# Crystals of space group I4/mmm compared by density of states near the Fermi level and Fermi velocity

The following table gives calculated density of states near the Fermi level and Fermi velocity for 11 crystals of space group I4/mmm. The calculations used PBEsol and were carried out in FLEUR MaX-R8.1. Structural relaxation was done separately, with r2SCAN, ahead of the calculations reported here.

```
crystal,DOS within 0.2 eV of the Fermi level (states/eV per atom),mean Fermi velocity (×10⁵ m/s)
TiH2,0.40,2.336
AgPt3,1.33,2.775
ThFe2,1.25,2.879
V2Sn,0.69,3.187
AuPt2,1.31,3.503
Al3W,0.71,3.668
MoGe2,0.23,3.917
HfSi2,0.68,5.497
Cu3Pt,0.34,7.145
Cu3Si,0.23,8.880
Au,0.29,13.515
```

The table shows an inverse tendency between Fermi velocity and density of states near the Fermi level. A higher Fermi velocity mostly comes with a lower density of states near the Fermi level. A counterexample: AuPt2 (Fermi velocity 3.503 ×10⁵ m/s, density of states near the Fermi level 1.31 states/eV per atom) and TiH2 (Fermi velocity 2.336 ×10⁵ m/s, density of states near the Fermi level 0.40 states/eV per atom). The Fermi velocity of AuPt2 is higher, yet its density of states near the Fermi level is higher. Cu3Pt and MoGe2 are a further exception. The Fermi velocity is higher for Cu3Pt (7.145 ×10⁵ m/s) than for MoGe2 (3.917 ×10⁵ m/s), but the density of states near the Fermi level does not follow, since 0.34 states/eV per atom for Cu3Pt is higher than 0.23 states/eV per atom for MoGe2. The highest Fermi velocity in the table belongs to Au, and the lowest Fermi velocity belongs to TiH2.